The table lists minimum direct gap, density and volume per atom for 10 crystals that contain magnesium, calculated with r2SCAN+D3(BJ) in the unnamed plane-wave code.

| crystal | minimum direct gap (eV) | density (g/cm³) | volume per atom (Å³) |
|---|---|---|---|
| MgAl2H8 (P-3m1) | 5.6 | 1.1 | 12.105 |
| MgS (NiAs type) | 4.6 | 2.7 | 17.349 |
| Mg2SeS (P-4m2) | 3.5 | 2.8 | 24.039 |
| MgP2O6 (C2/m) | 6.2 | 3.1 | 10.950 |
| MgAl2O4 (spinel) | 6.3 | 3.6 | 9.347 |
| MgI2 (P4_2/nmc) | 4.0 | 3.8 | 40.174 |
| Mg2Al2Se5 (P-3m1) | 1.9 | 4.0 | 22.993 |
| MgAs2O6 (C2/m) | 3.6 | 4.1 | 12.048 |
| MgSb2O6 (C2/m) | 2.2 | 5.5 | 12.171 |
| MgBi2O6 (C2/m) | 0.5 | 7.4 | 13.457 |

Of all entries, MgAl2O4 has the largest minimum direct gap (6.3 eV) and MgBi2O6 the smallest (0.5 eV). Crystals with a larger minimum direct gap mostly have a lower density. Against this tendency, the minimum direct gap of MgAl2O4 exceeds that of MgS (6.3 eV against 4.6 eV), while its density is higher: 3.6 g/cm³ against 2.7 g/cm³. A further exception is MgI2 against Mg2SeS: its minimum direct gap is larger (4.0 eV against 3.5 eV), but its density is higher (3.8 g/cm³ against 2.8 g/cm³). Replacing one element by its heavier group neighbours lowers the minimum direct gap each time: MgP2O6 6.2 eV, MgAs2O6 3.6 eV, MgSb2O6 2.2 eV, MgBi2O6 0.5 eV.